**Computed ionisation energy, energy above the bulk and band gap of selected sheets that contain platinum**

We report calculated ionisation energy, energy above the bulk and band gap for 17 sheets that contain platinum. Calculations used PBE+D3(BJ) in VASP 6.6.1.

| crystal | form | ionisation energy (eV) | energy above the bulk (J/m²) | band gap (eV) |
|---|---|---|---|---|
| PtO2 | 3 layers | 6.94 | 0.48 | 1.4 |
| Zr2PtSnS8 | single layer | 6.32 | 0.40 | 1.0 |
| PdPtCl4 | 2 layers | 6.28 | 0.36 | 1.1 |
| PtSn2Se2S4 | single layer | 6.20 | 0.37 | 1.4 |
| HfPt2S6 | single layer | 6.02 | 0.46 | 1.3 |
| Pt3SnS8 | 2 layers | 5.81 | 0.51 | 0.9 |
| PtSn2Se4S2 | single layer | 5.67 | 0.39 | 1.0 |
| PtSe2 | single layer | 5.65 | 0.65 | 1.3 |
| Pt5Se8S2 | single layer | 5.63 | 0.61 | 1.3 |
| PtS2 | 2 layers | 5.51 | 0.61 | 0.8 |
| PdPtS4 | 2 layers | 5.44 | 0.66 | 0.2 |
| Pt3SnSe6S2 | single layer | 5.39 | 0.50 | 0.9 |
| TiPtSnSe6 | 3 layers | 5.37 | 0.53 | 0.5 |
| PtSnSe4 | 3 layers | 5.29 | 0.44 | 0.4 |
| HfPt2Se6 | 2 layers | 5.21 | 0.43 | 0.6 |
| Pt4SnSe10 | 2 layers | 4.96 | 0.58 | 0.3 |
| VPt2Se6 | 2 layers | 4.94 | 0.51 | 0.2 |

A larger band gap is mostly accompanied by a higher ionisation energy. For HfPt2Se6 and PdPtS4 the trend does not hold: HfPt2Se6 has the larger band gap (0.6 eV, 0.2 eV for PdPtS4), and its ionisation energy of 5.21 eV is lower than the 5.44 eV of PdPtS4.

Another exception concerns PtSe2 and Zr2PtSnS8. Although PtSe2 has the larger band gap of the two (1.3 eV against 1.0 eV), the ionisation energy of PtSe2 is lower (5.65 eV against 6.32 eV). The highest ionisation energy is found for PtO2, the lowest ionisation energy for VPt2Se6. The ionisation energy averages 5.43 eV over the 10 entries that contain selenium and 6.05 eV over all other entries.